# Formation energy, volume per atom and density of crystals of space group P4/nmm that contain nitrogen

Calculations with PET-OMat-S in UPET give the formation energy, volume per atom and density for the 11 crystals of space group P4/nmm that contain nitrogen in the table below. Unlike the other columns, the mean atomic mass needs no calculation of this kind, since the formula alone fixes it.

| crystal | formation energy (eV/atom) | mean atomic mass (u) | volume per atom (Å³) | density (g/cm³) |
|---|---|---|---|---|
| MgGaN | −0.47 | 36 | 12.960 | 4.61 |
| RuMoN | −0.14 | 70 | 11.575 | 10.09 |
| ZrTaN | −0.79 | 95 | 14.938 | 10.60 |
| BaHfN2 | −1.40 | 86 | 18.247 | 7.82 |
| ScGaN2 | −0.98 | 36 | 10.769 | 5.50 |
| RuWN | −0.13 | 100 | 11.647 | 14.21 |
| LaMgBN | −0.71 | 47 | 15.864 | 4.92 |
| HfPbN2 | −0.79 | 103 | 16.427 | 10.46 |
| NbCr2WN2 | −0.43 | 68 | 11.042 | 10.24 |
| TaAlN | −0.61 | 74 | 13.407 | 9.16 |
| ScAlN2 | −1.53 | 25 | 10.160 | 4.08 |

- The density ranges from 4.08 g/cm³ for ScAlN2 up to 14.21 g/cm³ for RuWN.
- On the whole, the mean atomic mass is higher where the density is higher, although this is a tendency and not a strict rule.
- One exception: NbCr2WN2 has a higher density than BaHfN2 (10.24 g/cm³ against 7.82 g/cm³), while its mean atomic mass is lower (68 u against 86 u).
- Although the atoms of BaHfN2 are heavier, it is the less dense of the two. The reason is that they take up more room: 18.247 Å³ per atom against 11.042 Å³ for NbCr2WN2.